**Shear modulus and mean nearest-neighbour distance for a set of crystals of two elements**

Below are 12 crystals of two elements with their shear modulus and mean nearest-neighbour distance. The values come from calculations with PBE, run in GPAW. Mean atomic mass is fixed by the formula. It is not an output of the calculations.

```
crystal	structure	mean atomic mass (u)	shear modulus (GPa)	mean nearest-neighbour distance (Å)
TaB2	P6/mmm	67.52	202.2	2.01
HfBe5	P6/mmm	37.26	115.9	2.24
TaSi	Cmmm	104.52	88.4	2.60
PdPt3	Cu3Au type	172.91	62.3	2.80
CeS	rock salt	86.09	49.6	2.85
Sn3N4	I-43d	58.88	44.3	2.07
AlCu3	Fm-3m	54.41	33.8	2.54
InAs	Pa-3	94.87	25.5	2.65
ZnTe	wurtzite	96.49	22.4	2.67
CaTl	CsCl type	122.23	17.3	3.37
Li3Ag	Fm-3m	32.17	7.8	2.80
CsRb	CsCl type	109.19	0.8	5.10
```

The shear modulus and the mean nearest-neighbour distance tend to move in opposite directions. A higher shear modulus mostly goes with a smaller mean nearest-neighbour distance. Compare TaSi and Sn3N4. TaSi has a higher shear modulus, 88.4 GPa against 44.3 GPa. Yet its mean nearest-neighbour distance is larger, 2.60 Å against 2.07 Å. The shear modulus ranges from 0.8 GPa for CsRb to 202.2 GPa for TaB2.